## Grüneisen parameter, entropy at 298 K and shear modulus of crystals that contain magnesium from calculation

Calculations with UPET 0.3.1 at the PET-OMAD-S level yielded the Grüneisen parameter, entropy at 298 K and shear modulus reported below for 19 crystals that contain magnesium.

| crystal | structure | Grüneisen parameter at 300 K | entropy at 298 K (J/(K·mol of atoms)) | shear modulus (GPa) |
|---|---|---|---|---|
| LuMg3Sc2 | P-3m1 | 1.3 | 35 | 22.7 |
| Mg2FeH6 | Fm-3m | 2.2 | 11 | 62.4 |
| CaMgO2 | R-3m | 1.6 | 18 | 84.2 |
| Mg2TiSnO6 | R3 | 1.2 | 16 | 77.5 |
| Mg2AuRh | P4/mmm | 2.0 | 33 | 35.0 |
| MgCd2Te3 | P3m1 | 0.6 | 45 | 11.8 |
| Mg2Sn | antifluorite | 1.4 | 36 | 21.9 |
| Mg3ZnO4 | Pm-3m | 1.8 | 16 | 113.5 |
| Mg5Se4S | Immm | 1.8 | 33 | 43.5 |
| MgGeP2 | I-42d | 0.5 | 26 | 30.0 |
| Mg2AgAu | P4/mmm | 2.2 | 39 | 30.3 |
| MgNi3C | Pm-3m | 1.8 | 25 | 74.2 |
| Mg5Cd | P-62m | 1.7 | 34 | 19.6 |
| Mg8SiSn3 | Pm-3m | 1.2 | 33 | 26.4 |
| Mg4SiGe | P4/mmm | 1.4 | 28 | 38.7 |
| Mg4Cu4Sn3Sb | P-43m | 1.8 | 35 | 37.5 |
| Na5Mg | P-62m | 1.2 | 45 | 4.0 |
| MgZnSe2 | P-4m2 | 0.6 | 35 | 19.1 |
| CaMg7Ge4 | P-43m | 1.4 | 31 | 32.3 |

In general, a higher shear modulus goes along with a lower entropy at 298 K in this set. Not all pairs follow the trend. For Mg2AgAu, the shear modulus is higher than for Mg5Cd (30.3 GPa against 19.6 GPa), while the entropy at 298 K of Mg2AgAu (39 J/(K·mol of atoms)) is higher than that of Mg5Cd (34 J/(K·mol of atoms)). For the 3 crystals that contain oxygen, the mean entropy at 298 K amounts to 17 J/(K·mol of atoms), whereas the other crystals have a mean of 33 J/(K·mol of atoms).